# Calculated gap between filled and empty levels and defect formation energy for point defects in crystals that contain oxygen

This table lists the gap between filled and empty levels and defect formation energy of 7 point defects in crystals that contain oxygen. The values were calculated with PBEsol in GPAW 26.7.0.

```
crystal	crystal structure	defect	gap between filled and empty levels (eV)	defect formation energy (eV)
Na2SO4	Cmcm	Na vacancy (4-fold site), cell of 27 atoms	0.000	4.7
SrTiO3	cubic perovskite	Ti vacancy, cell of 34 atoms	0.000	15.5
LaLuTa2O8	C2	Ta interstitial, cell of 25 atoms	0.053	4.5
Ag2O	P4_2/nnm	O vacancy, +1.5% biaxial strain in the (001) plane, cell of 23 atoms	0.723	0.5
Zn3AlInO6	R3m	O interstitial, cell of 34 atoms	0.986	1.7
BaSi6N8O	Imm2	Si interstitial, cell of 33 atoms	1.130	4.2
Zn4SiSnO8	I-4	O interstitial, cell of 29 atoms	1.248	1.6
```

The gap between filled and empty levels and the defect formation energy seem to move in opposite directions. There may be exceptions to this. One exception can be seen when the Si interstitial in BaSi6N8O is compared with the O vacancy in Ag2O. The Si interstitial in BaSi6N8O has the larger gap between filled and empty levels, 1.130 eV against 0.723 eV. But its defect formation energy is higher, 4.2 eV against 0.5 eV.

Two conditions apply to the defects. They are neutral. Their energies are taken relative to the pure elements, with which atoms are exchanged.